The numbers below are calculated, not measured. They give shear modulus, density and bulk modulus for 11 elemental crystals, from CHGNet 0.3.0 runs in the chgnet package.

```
crystal,structure,shear modulus (GPa),density (g/cm³),bulk modulus (GPa)
Pt,hcp,24,20.61,224.78
Pt,fcc,27,20.61,236.52
Ru,fcc,44,12.01,283.82
Pd,fcc,31,11.44,161.24
Mo,bcc,48,10.02,291.77
Ni,fcc,69,9.07,216.05
Co,hcp,34,8.98,101.01
Zr,P6/mmm,10,6.54,96.22
V,bcc,47,6.29,161.20
Ti,fcc,6,4.56,83.47
Al,fcc,9,2.71,51.23
```

Ni and Co have nearly the same density, 9.07 g/cm³ and 8.98 g/cm³. Their bulk moduli differ clearly: 216.05 GPa against 101.01 GPa. Crystals with a higher density mostly have a higher bulk modulus as well. It's a tendency, not a rule. It doesn't hold for every pair. Pt (hcp) has a density of 20.61 g/cm³ and Mo one of 10.02 g/cm³. Still, the bulk modulus of Pt (hcp) (224.78 GPa) is lower than that of Mo (291.77 GPa).